Films that contain silicon: work function and surface energy

The work function and surface energy given here for 19 films that contain silicon are computed values. They come from PBEsol calculations carried out with Quantum ESPRESSO 7.5.

| crystal | crystal structure | film | work function (eV) | surface energy (J/m²) |
|---|---|---|---|---|
| BaSi(001) | Cmcm | 6.1 Å | 2.7 | 0.7 |
| Si3Ge3SnC(010) | Cm | 5.8 Å | 4.9 | 1.1 |
| NiSi2(111) | fluorite | 18.7 Å | 4.6 | 1.2 |
| Co2SiGe(100) | P2_1 | 13.5 Å | 4.6 | 1.8 |
| CoNiSi4(11-20) | R-3m | 7.5 Å | 5.0 | 1.8 |
| MoSiC2(10-10) | P6_3mc | 8.0 Å | 4.6 | 1.8 |
| TiIrSi2(010) | Pmc2_1 | 13.9 Å | 4.8 | 1.8 |
| Ni2SiGe(010) | P2_1/m | 5.0 Å | 4.6 | 1.9 |
| NbSi2(001) | I4/mmm | 16.4 Å | 4.3 | 1.9 |
| TaSiC2(11-20) | P3m1 | 6.4 Å | 4.2 | 2.1 |
| SiC3(11-20) | R3m | 8.5 Å | 5.0 | 2.2 |
| TiMoSi2(010) | P-6m2 | 5.8 Å | 3.8 | 2.2 |
| ZrTiSi4(110) | F222 | 8.5 Å | 4.0 | 2.3 |
| HfTiSi4(110) | F222 | 8.4 Å | 4.2 | 2.4 |
| WSi2(110) | I4/mmm | 9.1 Å | 4.4 | 2.5 |
| MoSi2(001) | I4/mmm | 7.8 Å | 4.5 | 2.6 |
| HfCo2Si2(100) | I4/mmm | 3.7 Å | 4.8 | 2.6 |
| TiFe2Si(110) | Heusler | 9.9 Å | 4.5 | 3.0 |
| SiC(11-20) | NiAs type | 4.3 Å | 5.7 | 3.3 |

The surface energy of SiC(11-20) is the highest in this set, at 3.3 J/m². At the other end, BaSi(001) has a surface energy of 0.7 J/m². The data give no sign of a systematic connection between surface energy and work function.